Calculated gap between filled and empty levels, maximum shift of a host atom and defect formation energy of oxygen vacancies

Below are 7 oxygen vacancies with their gap between filled and empty levels, maximum shift of a host atom and defect formation energy. All values are calculated, with PBEsol in Quantum ESPRESSO 7.5.

```
crystal    crystal structure                                                                  defect  gap between filled and empty levels (eV)  max. shift of a host atom (Å)  defect formation energy (eV)
NaHO                  P2_1/m                                             O vacancy, cell of 23 atoms                                      3.40                           0.78                          3.62
MgZnO2                  P3m1                     O vacancy (next to 1 Mg and 3 Zn), cell of 35 atoms                                      2.05                           0.23                          4.31
MgZn2O3                 P3m1                               O vacancy (site 3 of 6), cell of 35 atoms                                      1.06                           0.19                          4.36
HfTi3O8                 Cmmm                               O vacancy (site 1 of 3), cell of 23 atoms                                      0.00                           0.44                          4.81
HfTiSi2O8                 P3                               O vacancy (site 4 of 4), cell of 35 atoms                                      2.60                           0.40                          5.71
La2SO2                  C2/m  O vacancy, +1.2% biaxial strain in the (10-10) plane, cell of 29 atoms                                      0.37                           0.13                          6.32
CaMgO2                  R-3m                                             O vacancy, cell of 27 atoms                                      1.41                           0.04                          6.77
```

In most pairs of crystals, the one with the higher defect formation energy has the smaller maximum shift of a host atom. I note the O vacancy in HfTi3O8 and the O vacancy in MgZnO2 as one departure from the rule. The defect formation energy of the O vacancy in HfTi3O8 (4.81 eV) is higher than that of the O vacancy in MgZnO2 (4.31 eV), and still its maximum shift of a host atom, 0.44 Å, is larger than 0.23 Å. The defect formation energy ranges from 3.62 eV for the O vacancy in NaHO to 6.77 eV for the O vacancy in CaMgO2. I consider only neutral defects, with energies given for atoms exchanged with the pure elements.